## Results for sheets that contain zirconium: band gap and effective hole mass

Below are 6 sheets that contain zirconium with their band gap and effective hole mass. All values were calculated with rev-vdW-DF2 using Quantum ESPRESSO 7.5.

| crystal | form | band gap (eV) | hole mass (mₑ) |
|---|---|---|---|
| ZrSeS | 2 layers | 0.600 | 0.2 |
| ZrS2 | 5 layers | 0.873 | 3.1 |
| ZrHf2Se6 | 2 layers | 0.405 | 0.2 |
| Zr2Se3S | 3 layers | 0.367 | 0.2 |
| ZrNCl | single layer | 1.907 | 3.0 |
| ZrSnF6 | single layer | 4.884 | 3.7 |

In most cases, the crystals with a larger band gap also show a larger effective hole mass. Not every pair fits. The band gap of ZrNCl is larger than that of ZrS2 (1.907 eV against 0.873 eV), and still the effective hole mass of ZrNCl is smaller (3.0 mₑ against 3.1 mₑ).

The mean band gap is 0.457 eV across the 3 crystals that contain selenium, compared with 2.555 eV across the others. At 4.884 eV, the band gap of ZrSnF6 is the largest band gap here. The smallest band gap is that of Zr2Se3S, at 0.367 eV.